## Sulfur vacancies: gap between filled and empty levels, defect formation energy and maximum shift of a host atom

Listed below are the gap between filled and empty levels, defect formation energy and maximum shift of a host atom of 8 sulfur vacancies, as calculated with PBEsol in the unnamed plane-wave code.

| crystal | crystal structure | defect | gap between filled and empty levels (eV) | defect formation energy (eV) | max. shift of a host atom (Å) |
|---|---|---|---|---|---|
| SnS2 | – | S vacancy, sheet, cell of 35 atoms | 0.664 | 1.131 | 0.56 |
| AgHgAsS3 | Cc | S vacancy (next to 2 Ag, 1 As and 1 Hg), cell of 35 atoms | 0.867 | 1.657 | 1.08 |
| MgZnCd2S4 | Pm | S vacancy (next to 3 Cd and 1 Mg), cell of 31 atoms | 2.171 | 2.329 | 1.11 |
| ZnCd5Se3S3 | P3m1 | S vacancy (site 1 of 3), cell of 47 atoms | 0.920 | 2.701 | 0.78 |
| Cd3Se2S | Cm | S vacancy (site 1 of 2), cell of 35 atoms | 1.227 | 2.767 | 0.64 |
| ZrHf2SeS5 | – | S vacancy (site 1 of 3), sheet, cell of 35 atoms | 0.000 | 3.178 | 0.40 |
| NaCrS2 | R-3m | S vacancy, cell of 27 atoms | 0.230 | 3.348 | 0.05 |
| Zn7Te4S3 | Imm2 | S vacancy (site 2 of 2), cell of 27 atoms | 0.762 | 3.354 | 0.56 |

The largest gap between filled and empty levels in the table belongs to the S vacancy in MgZnCd2S4, at 2.171 eV, and the smallest to the S vacancy in ZrHf2SeS5, at 0.000 eV. Sorting by gap between filled and empty levels brings out a trend: the maximum shift of a host atom is mostly larger where the gap between filled and empty levels is larger, even if not in every case. Against this tendency, the S vacancy in Cd3Se2S has a larger gap between filled and empty levels than the S vacancy in AgHgAsS3 (1.227 eV against 0.867 eV) but a smaller maximum shift of a host atom (0.64 Å against 1.08 Å). For the crystals that contain cadmium, 3 in number, the mean gap between filled and empty levels is 1.439 eV. The rest come to 0.505 eV.